Films with (10-10) faces, electron affinity, band gap and ionisation energy

Below are the electron affinity, band gap and ionisation energy of 11 films with (10-10) faces. All values were calculated with r2SCAN, using GPAW. Before these calculations, the structures were relaxed with PBEsol.

```
crystal,crystal structure,film,electron affinity (eV),band gap (eV),ionisation energy (eV)
BP(10-10),wurtzite,11.0 Å,4.445,0.7,5.1
ZnTe(10-10),–,"7 Å, Te at the surface",3.147,2.3,5.4
Li3N(10-10),P6/mmm,15.6 Å,1.611,1.2,2.8
GaN(10-10),wurtzite,5.5 Å,3.607,2.4,6.0
Sr2MgH5I(10-10),–,"9 Å, I at the surface",2.860,2.6,5.5
Li2HfF6(10-10),P-31m,8.6 Å,0.860,8.4,9.3
Zn2TeSe(10-10),–,"7 Å, Se at the surface",3.520,2.4,5.9
AlP(10-10),wurtzite,13.4 Å,3.879,2.1,6.0
ZnS(10-10),wurtzite,13.1 Å,3.381,2.8,6.2
Sn(10-10),P6_3/mmc,"12.0 Å, H-capped",4.001,0.6,4.6
CdSe(10-10),–,"11 Å, Se at the surface",4.352,1.6,5.9
```

- In the table, Li2HfF6(10-10) has the largest band gap, at 8.4 eV, and Sn(10-10) has the smallest band gap, at 0.6 eV.
- A higher ionisation energy generally goes with a larger band gap.
- Compare AlP(10-10) with Sr2MgH5I(10-10): the ionisation energy is 6.0 eV and 5.5 eV, so AlP(10-10) has the higher ionisation energy. The band gap of AlP(10-10) (2.1 eV) is nevertheless smaller than that of Sr2MgH5I(10-10) (2.6 eV).
- Another counterexample: the ionisation energy is higher for CdSe(10-10) (5.9 eV) than for ZnTe(10-10) (5.4 eV), whereas the band gap is smaller for CdSe(10-10) (1.6 eV) than for ZnTe(10-10) (2.3 eV).